We calculated the band gaps of 8 crystals that contain hafnium with rev-vdW-DF2. The calculations used Quantum ESPRESSO. The table gives the results. We used structures relaxed with PBEsol. The column for mean atomic mass is derived from the formula rather than calculated.

| crystal | band gap (eV) | mean atomic mass (u) |
|---|---|---|
| ZrHf3O8 (Pmm2) | 4.5 | 62.9 |
| ZrHfO4 (P-4m2) | 4.3 | 55.6 |
| HfO2 (P2_1/c) | 4.1 | 70.2 |
| Hf3N4 (Fd-3m) | 0.9 | 84.5 |
| HfSn5N8 (F-43m) | 0.8 | 63.1 |
| Hf4SiC (Imma) | 0.0 | 125.7 |
| Hf2TiNbN4 (Pmmm) | 0.0 | 69.2 |
| Hf6NiSb2 (P-62m) | 0.0 | 152.6 |

Compare ZrHf3O8 and HfSn5N8. Their mean atomic masses, 62.9 u and 63.1 u, are almost equal. Their band gaps, 4.5 eV and 0.8 eV, are clearly different. In most cases, a higher mean atomic mass goes with a smaller band gap. HfO2 and HfSn5N8 go against this trend. The mean atomic mass of HfO2 is higher (70.2 u against 63.1 u). Yet its band gap is larger: 4.1 eV against 0.8 eV. The mean band gap is 4.3 eV among the 3 crystals that contain oxygen and 0.3 eV among the remaining ones.